### A table of net spin moments per atom for crystals that contain titanium

Using PBE in GPAW 26.7.0, we calculated the net spin moments per atom of 10 crystals that contain titanium, and the results are listed below. For the record, PBEsol was used to relax the crystal structures before these values were calculated. The mean atomic mass is not a calculated result. It follows directly from the formula.

```
crystal    structure  mean atomic mass (u)  net moment per atom (μB)
TiAu2         I4/mmm                 147.3                     0.106
TiAs        P6_3/mmc                  61.4                     0.123
Hf2TiMoO8      P-42m                  52.4                     0.167
Ti2TaNbO8       Immm                  41.5                     0.102
TiAl2BiO6         R3                  40.7                     0.100
TiNbO4            Pc                  34.1                     0.156
TiNbO4         I-4m2                  34.1                     0.098
Ti2MnNiO6         R3                  30.5                     0.700
TiVO4             Pc                  27.1                     0.167
TiAl3O6           R3                  22.5                     0.100
```

No clear pattern connects mean atomic mass with net spin moment per atom across the table. For net spin moment per atom, the extremes are Ti2MnNiO6 (0.700 μB), with the largest value, and TiNbO4 (I-4m2) (0.098 μB), with the smallest value.